**Table of longitudinal speed of sound and Young's modulus for crystals that contain germanium**

The table lists longitudinal speed of sound and Young's modulus for 8 crystals that contain germanium. I calculated every value with SevenNet-l3i5, running SevenNet.

\begin{tabular}{lrr}
\hline
crystal & longitudinal speed of sound (km/s) & Young's modulus (GPa) \\
\hline
Si4GeC5 (R3m) & 9.9 & 309 \\
TiTaSi2Ge2 (F222) & 5.8 & 200 \\
IrGe (C2/m) & 4.3 & 130 \\
Mn8Ru4Si3Ge (P-43m) & 5.7 & 119 \\
V4Co2Ni2SiGe3 (Fmm2) & 6.2 & 100 \\
SiGe2 (Pmn2\_1) & 5.3 & 92 \\
Si7Ge3Pb2 (Cm) & 4.2 & 53 \\
Na4SiGeS6 (Cm) & 4.3 & 26 \\
\hline
\end{tabular}

There is a tendency for a higher Young's modulus to come with a higher longitudinal speed of sound. IrGe and V4Co2Ni2SiGe3 go the other way. The Young's modulus is 130 GPa for IrGe and 100 GPa for V4Co2Ni2SiGe3, so higher for IrGe, but the longitudinal speed of sound of IrGe is lower, 4.3 km/s against 6.2 km/s. Si4GeC5 has the highest Young's modulus in the table, at 309 GPa, and Na4SiGeS6 the lowest, at 26 GPa.